### Minimum direct gaps of crystals that contain aluminium

I calculated the minimum direct gaps of 17 crystals that contain aluminium with PBE0 in the unnamed plane-wave code, and the table below lists the results. The geometries come from an earlier relaxation with PBE. I did not calculate the mean atomic mass. It comes from the chemical formula alone.

\begin{tabular}{lrrr}
\hline
crystal & structure & minimum direct gap (eV) & mean atomic mass (u) \\
\hline
AlInAs2 & R3m & 1.7 & 72.91 \\
Al2Ga3As5 & R3m & 2.0 & 63.77 \\
Ba2TaAlO6 & P4/mmm & 3.4 & 57.86 \\
ZnAlTlO4 & R3m & 3.0 & 51.53 \\
AlGaIn2N4 & Cm & 2.3 & 47.80 \\
AlGaCu2S4 & I-4 & 3.1 & 44.00 \\
Al2Ga3P5 & R3m & 3.3 & 41.80 \\
AlIn2BN4 & Cm & 2.4 & 40.43 \\
ZnAlInO4 & R3m & 4.2 & 38.74 \\
Ca2TaAlO6 & P4/mmm & 4.4 & 38.41 \\
Al3In2BN6 & Cm & 3.6 & 33.79 \\
Zn6Al3GaO12 & Cm & 3.9 & 33.41 \\
Sc3Al2InN6 & P4mm & 2.3 & 32.31 \\
ScAl2InO6 & P2\_1/c & 4.2 & 30.97 \\
ScAl3Ga2N6 & C2/m & 5.0 & 29.12 \\
AlGaO3 & R32 & 6.4 & 28.94 \\
ScAlO3 & R32 & 7.1 & 23.99 \\
\hline
\end{tabular}

On the whole, the minimum direct gap is smaller where the mean atomic mass is higher. Ba2TaAlO6 does not fit this: its mean atomic mass is higher than that of Sc3Al2InN6 (57.86 u against 32.31 u), yet its minimum direct gap is larger (3.4 eV against 2.3 eV). Of all entries, ScAlO3 comes out with the largest minimum direct gap (7.1 eV), while AlInAs2 has the smallest (1.7 eV). Averaged over the 8 crystals that contain oxygen, the minimum direct gap is 4.6 eV. For the rest it is 2.9 eV.